## Calculated elastic constant C11, transverse speed of sound, elastic constant C44 and lattice parameter c of crystals of space group I-42m

I have now computed elastic constant C11, transverse speed of sound, elastic constant C44 and lattice parameter c for 14 crystals of space group I-42m with r2SCAN, running the unnamed code, and the results are collected in the following table.

```json
[
  {"crystal": "ZnAl2SiAs4", "C11 (GPa)": 119, "transverse speed of sound (km/s)": 3.3, "C44 (GPa)": 60.22, "c (Å)": 11.131},
  {"crystal": "Al4GeSb2Se", "C11 (GPa)": 88, "transverse speed of sound (km/s)": 2.9, "C44 (GPa)": 42.37, "c (Å)": 11.957},
  {"crystal": "Cu3AsS4", "C11 (GPa)": 112, "transverse speed of sound (km/s)": 2.8, "C44 (GPa)": 49.16, "c (Å)": 10.482},
  {"crystal": "Ga4GeSb2Se", "C11 (GPa)": 87, "transverse speed of sound (km/s)": 2.5, "C44 (GPa)": 42.84, "c (Å)": 11.909},
  {"crystal": "ZnCu2GeSe4", "C11 (GPa)": 93, "transverse speed of sound (km/s)": 2.3, "C44 (GPa)": 41.93, "c (Å)": 11.191},
  {"crystal": "ZnCu2GeTe4", "C11 (GPa)": 77, "transverse speed of sound (km/s)": 2.1, "C44 (GPa)": 35.57, "c (Å)": 11.985},
  {"crystal": "TaCu3S4", "C11 (GPa)": 108, "transverse speed of sound (km/s)": 2.0, "C44 (GPa)": 27.31, "c (Å)": 10.557},
  {"crystal": "Cu2HgSiSe4", "C11 (GPa)": 90, "transverse speed of sound (km/s)": 2.0, "C44 (GPa)": 34.91, "c (Å)": 10.880},
  {"crystal": "Zn2AlAgTe4", "C11 (GPa)": 67, "transverse speed of sound (km/s)": 2.0, "C44 (GPa)": 28.72, "c (Å)": 12.213},
  {"crystal": "Li2HgSiSe4", "C11 (GPa)": 57, "transverse speed of sound (km/s)": 1.8, "C44 (GPa)": 18.02, "c (Å)": 11.530},
  {"crystal": "Ga2HgTe4", "C11 (GPa)": 51, "transverse speed of sound (km/s)": 1.6, "C44 (GPa)": 17.93, "c (Å)": 12.638},
  {"crystal": "Li2HgSiTe4", "C11 (GPa)": 43, "transverse speed of sound (km/s)": 1.5, "C44 (GPa)": 12.60, "c (Å)": 12.621},
  {"crystal": "Ca2GaAgSe4", "C11 (GPa)": 47, "transverse speed of sound (km/s)": 1.2, "C44 (GPa)": 3.34, "c (Å)": 12.151},
  {"crystal": "Ca2AlAgTe4", "C11 (GPa)": 36, "transverse speed of sound (km/s)": 1.0, "C44 (GPa)": 1.62, "c (Å)": 13.508}
]
```

The elastic constant C11 ranges from 36 GPa for Ca2AlAgTe4 to 119 GPa for ZnAl2SiAs4. On the whole, a smaller lattice parameter c is mostly found in the crystals whose elastic constant C11 is higher.

The trend fails for ZnAl2SiAs4 and TaCu3S4. ZnAl2SiAs4 leads in elastic constant C11, 119 GPa to 108 GPa, and yet its lattice parameter c of 11.131 Å is larger than the 10.557 Å of TaCu3S4. I also found Al4GeSb2Se and Li2HgSiSe4 to go against the trend. The elastic constant C11 of Al4GeSb2Se is higher, at 88 GPa compared with 57 GPa for Li2HgSiSe4, but its lattice parameter c is larger, at 11.957 Å against 11.530 Å. Among the crystals that contain tellurium, 5 in all, the elastic constant C11 averages 55 GPa, against 89 GPa for the others.